For 12 crystals of space group Amm2 we tabulate the mean nearest-neighbour distance, density and formation energy. These are computed results, obtained with PBE using the unnamed plane-wave code. Bear in mind that the mean atomic mass is a property of the formula alone and not an output of the calculations.

<table>
<tr><th>crystal</th><th>mean atomic mass (u)</th><th>mean nearest-neighbour distance (Å)</th><th>density (g/cm³)</th><th>formation energy (eV/atom)</th></tr>
<tr><td>Hg4Sn2TeSeS4</td><td>114.5</td><td>2.7462</td><td>7.67</td><td>−0.158</td></tr>
<tr><td>Cd4Sn2TeSeS4</td><td>85.2</td><td>2.7001</td><td>5.76</td><td>−0.421</td></tr>
<tr><td>VWSi2Ge2</td><td>72.7</td><td>2.6226</td><td>8.49</td><td>−0.185</td></tr>
<tr><td>TaNb2C3</td><td>67.1</td><td>2.2697</td><td>9.59</td><td>−0.214</td></tr>
<tr><td>SrSc4PbO8</td><td>43.0</td><td>2.1573</td><td>5.47</td><td>−3.022</td></tr>
<tr><td>Co9Ag</td><td>63.8</td><td>2.4499</td><td>9.16</td><td>0.139</td></tr>
<tr><td>HfWO5</td><td>63.2</td><td>1.9190</td><td>7.27</td><td>−2.591</td></tr>
<tr><td>Co9Pd</td><td>63.7</td><td>2.4649</td><td>9.30</td><td>0.027</td></tr>
<tr><td>NbSb2AsO10</td><td>40.8</td><td>1.8443</td><td>4.26</td><td>−1.423</td></tr>
<tr><td>NaScBi2Sb2</td><td>121.6</td><td>3.1496</td><td>7.15</td><td>−0.305</td></tr>
<tr><td>Sn2Pb4TeSeS4</td><td>116.8</td><td>2.8296</td><td>6.55</td><td>−0.449</td></tr>
<tr><td>Au4SnPbP4</td><td>123.8</td><td>2.4109</td><td>9.61</td><td>−0.164</td></tr>
</table>

As a general trend, a crystal with a larger mean nearest-neighbour distance tends to have a higher mean atomic mass too. One case running against this is Cd4Sn2TeSeS4, whose mean nearest-neighbour distance (2.7001 Å) exceeds that of Au4SnPbP4 (2.4109 Å) while its mean atomic mass (85.2 u) is lower than that of Au4SnPbP4 (123.8 u). The tendency fails too for Co9Pd relative to TaNb2C3. The mean nearest-neighbour distance of Co9Pd is larger (2.4649 Å and 2.2697 Å respectively), but its mean atomic mass is lower (63.7 u and 67.1 u respectively). The mean nearest-neighbour distance ranges from 1.8443 Å for NbSb2AsO10 up to 3.1496 Å for NaScBi2Sb2. With mean nearest-neighbour distances of 2.4499 Å and 2.4109 Å, Co9Ag and Au4SnPbP4 are close in this respect, yet the mean atomic mass is 63.8 u for the one and 123.8 u for the other.

Whether all of these crystals can be made is not something these calculations reveal, and some exist only on paper.